### Crystals of space group Pbcn and their lattice parameter c, band gap and density

The lattice parameter c, band gap and density were calculated for 7 crystals of space group Pbcn. The method is PBE. The program is Quantum ESPRESSO 7.5.

| crystal | c (Å) | band gap (eV) | density (g/cm³) |
|---|---|---|---|
| W2B | 5.381 | 0.00 | 15.868 |
| Mn2N | 4.816 | 0.00 | 7.026 |
| GeO2 | 4.840 | 1.52 | 6.064 |
| V2C | 5.028 | 0.00 | 5.777 |
| ZrO2 | 5.274 | 4.25 | 5.361 |
| Y2O3 | 5.903 | 4.34 | 5.245 |
| TiO2 | 4.927 | 2.61 | 4.215 |

Crystals with a larger band gap mostly have a lower density. GeO2 is an exception. Its band gap is larger than that of V2C (1.52 eV against 0.00 eV). But its density is higher: 6.064 g/cm³ against 5.777 g/cm³. Among the crystals, 4 contain oxygen. On average, their band gap is 3.18 eV. The remaining crystals average 0.00 eV.